# Change in volume per atom and distance to the site's neighbours in a set of point defects in crystals that contain germanium

Calculations with rVV10, run in the unnamed code, provide the change in volume per atom and distance to the site's neighbours of the 8 point defects in crystals that contain germanium listed below.

```
crystal       crystal structure                                            defect  change in volume (%)  mean distance to neighbours (Å)
Ge2As2Te5                 P-3m1                                            25% Sb                   2.3                           3.1179
Ge3I5Br                    P3m1                                          16.7% In                   1.0                           3.1584
GaGe2SbTe4Se               P3m1                        Sn-doped, cell of 36 atoms                  −0.2                           3.1460
ScGe2SbTe5                 P3m1                                          12.5% Li                  −0.4                           3.0126
Ge2SnPbSe4                   Pm  25% Cl, +2.25% biaxial strain in the (001) plane                  −1.3                           2.8441
GeSb2S4                     R3m                        Si-doped, cell of 28 atoms                  −1.3                           2.7200
GeSn6C5                    P3m1                                          5.56% Ga                  −1.6                           2.0987
GeS                        Pnma                                          12.5% Si                  −3.2                           2.7008
```

At the upper end of the range of distances to the site's neighbours stands Ge3I5Br with 16.7% In with 3.1584 Å, and at the lower end GeSn6C5 with 5.56% Ga with 2.0987 Å. As a rule, those crystals whose distance to the site's neighbours is larger also have a change in volume per atom that is larger. An exception is Ge3I5Br with 16.7% In compared with Ge2As2Te5 with 25% Sb. Its distance to the site's neighbours is larger: 3.1584 Å versus 3.1179 Å. Its change in volume per atom is smaller: 1.0 % versus 2.3 %. Splitting the table into the 3 crystals that contain tellurium and the remainder gives mean distances to the site's neighbours of 3.0922 Å and 2.7044 Å, respectively.